The table lists minimum direct gap, density and mean nearest-neighbour distance for 10 crystals of space group R-3m, calculated with r2SCAN+rVV10 in VASP 6.6.1. The mean atomic mass is not a calculated result but follows from the formula.

```
crystal     mean atomic mass (u)  minimum direct gap (eV)  density (g/cm³)  mean nearest-neighbour distance (Å)
La2Se3                     102.9                    2.527             5.18                               2.9477
KLaTe2                     108.3                    2.435             4.67                               3.3127
SnPbI4                     138.9                    2.219             5.54                               3.2085
KLuS2                       69.5                    3.500             4.74                               2.8121
SrCa2P2O8                   27.5                    6.169             3.92                               1.7353
LiYTe2                      87.8                    2.419             5.11                               3.0446
GeBi2As2I2                 127.7                    0.291             7.07                               2.9724
HfGeN2                      69.8                    1.447             9.19                               2.2674
CdCl2                       61.1                    4.261             4.12                               2.6426
MgI2                        92.7                    4.208             4.47                               2.9212
```

Where the minimum direct gap is larger, the density is mostly lower. The trend does not hold for La2Se3 and KLaTe2. With 2.527 eV against 2.435 eV, the minimum direct gap of La2Se3 is larger, while its density, 5.18 g/cm³ against 4.67 g/cm³, is higher. The minimum direct gap is largest for SrCa2P2O8, at 6.169 eV, and smallest for GeBi2As2I2, at 0.291 eV.